# Worked example: bulk modulus and elastic constant C11 of crystals that contain zinc

The table below lists the bulk modulus and elastic constant C11 of 17 crystals that contain zinc, all calculated with MACE-MPA-0 in MACE.

| crystal | structure | bulk modulus (GPa) | C11 (GPa) |
|---|---|---|---|
| Rb4ZnAsP | R3m | 14.20 | 23.30 |
| Zn3HgTe2S2 | P3m1 | 40.90 | 53.84 |
| Mg3Zn2CdSe6 | P31m | 47.28 | 74.81 |
| Zn5Te2SeS2 | R3m | 48.57 | 80.11 |
| ZnCr4FeS8 | F-43m | 67.57 | 99.62 |
| Zn2BeHgS4 | P3m1 | 68.11 | 101.69 |
| CaZn2Cd3O6 | P3m1 | 91.99 | 119.19 |
| Zn3Au | Cu3Au type | 92.40 | 121.88 |
| Zn2CuO3 | P3m1 | 123.12 | 182.15 |
| MnZnAlCu | P4mm | 119.95 | 199.01 |
| ZnCdRh4O8 | F-43m | 162.28 | 203.18 |
| ZnNiRu2 | P4/mmm | 184.95 | 236.71 |
| Sc4ZnCdO8 | R3m | 114.57 | 242.76 |
| ZnPt3 | Cu3Au type | 201.22 | 253.76 |
| LiZnN | half-Heusler | 120.75 | 256.56 |
| V4ZnPbC2 | P-6m2 | 158.90 | 271.53 |
| Zn2Ni3Pd3N2 | P4mm | 171.00 | 276.49 |

- As a rule, though not without exceptions, a higher bulk modulus goes together with a higher elastic constant C11 in this table.
- A case that runs against it is Zn2CuO3, whose bulk modulus of 123.12 GPa exceeds the 114.57 GPa of Sc4ZnCdO8, while its elastic constant C11 of 182.15 GPa is lower than the value for Sc4ZnCdO8, 242.76 GPa.
- The bulk modulus is highest for ZnPt3, at 201.22 GPa, and lowest for Rb4ZnAsP, at 14.20 GPa.